# Formation energy, elastic constant C13, elastic constant C11 and minimum optical phonon frequency of crystals of space group R-3m that contain gallium

For 8 crystals of space group R-3m that contain gallium, we calculated the formation energy, elastic constant C13, elastic constant C11 and minimum optical phonon frequency. The calculations used PBEsol and were carried out in the unnamed plane-wave code.

| crystal | formation energy (eV/atom) | C13 (GPa) | C11 (GPa) | min. optical phonon at Γ (cm⁻¹) |
|---|---|---|---|---|
| ThGa2C | 0.1252 | 42.87 | 236.2 | -245.1 |
| Zn3Ga2 | 0.1132 | 50.16 | 99.4 | 55.4 |
| MgGa3Ni4 | -0.3953 | 87.59 | 259.0 | 72.3 |
| Sc4GaPt3 | -1.0741 | 91.22 | 200.6 | 14.2 |
| ScGaN2 | -1.0804 | 98.18 | 430.7 | 136.6 |
| Sc3GaN4 | -1.5738 | 101.47 | 424.0 | 108.5 |
| Zn2GaIn3O8 | -1.6156 | 103.29 | 247.0 | 77.0 |
| AlGaCu2O4 | -1.7371 | 103.30 | 268.7 | 62.1 |

The elastic constant C11 spans a range from 99.4 GPa for Zn3Ga2 to 430.7 GPa for ScGaN2. Crystals with a higher elastic constant C11 tend to have a higher minimum optical phonon frequency as well. ThGa2C and Zn3Ga2 break the pattern. The elastic constant C11 of ThGa2C, 236.2 GPa, is higher than the 99.4 GPa of Zn3Ga2. Even so, its minimum optical phonon frequency is lower: -245.1 cm⁻¹ against 55.4 cm⁻¹. AlGaCu2O4 and Zn2GaIn3O8 also go against the trend. AlGaCu2O4 has the higher elastic constant C11, at 268.7 GPa against 247.0 GPa. Yet its minimum optical phonon frequency of 62.1 cm⁻¹ is lower than the 77.0 cm⁻¹ of Zn2GaIn3O8. Some frequencies in the table carry a minus sign. This is the usual way to write an imaginary frequency, and it shows that the structure is not stable as given.